This table covers 9 crystals of space group Pm that contain sulfur. For each it gives transverse speed of sound, longitudinal speed of sound and mean nearest-neighbour distance, as calculated with PET-MAD-S 1.6 using UPET 0.3.1.

| crystal | transverse speed of sound (km/s) | longitudinal speed of sound (km/s) | mean nearest-neighbour distance (Å) |
|---|---|---|---|
| Bi4Se3SI4 | 0.983 | 1.82 | 2.8670 |
| Hg6TeSe3S2 | 1.277 | 2.88 | 2.6355 |
| Cd6TeSe3S2 | 1.676 | 3.60 | 2.6095 |
| ZnCd3TeSeS2 | 1.823 | 3.78 | 2.5233 |
| Cu3AgSb4S8 | 2.067 | 3.73 | 2.3551 |
| Mg2Zn2TeSeS2 | 2.429 | 4.69 | 2.4476 |
| Zn4TeSeS2 | 2.435 | 4.55 | 2.3938 |
| Zn6TeSe3S2 | 2.444 | 4.50 | 2.4054 |
| TiNb2MoS8 | 3.878 | 6.15 | 2.3905 |

The longitudinal speed of sound and the transverse speed of sound tend to go together. A higher longitudinal speed of sound usually comes with a higher transverse speed of sound. Mg2Zn2TeSeS2 and Zn6TeSe3S2 go against this. The longitudinal speed of sound of Mg2Zn2TeSeS2 is higher, 4.69 km/s against 4.50 km/s. Yet its transverse speed of sound is lower, 2.429 km/s against 2.444 km/s. The transverse speed of sound falls steadily in the series Zn6TeSe3S2 2.444 km/s, Cd6TeSe3S2 1.676 km/s, Hg6TeSe3S2 1.277 km/s, in which one element moves down its group.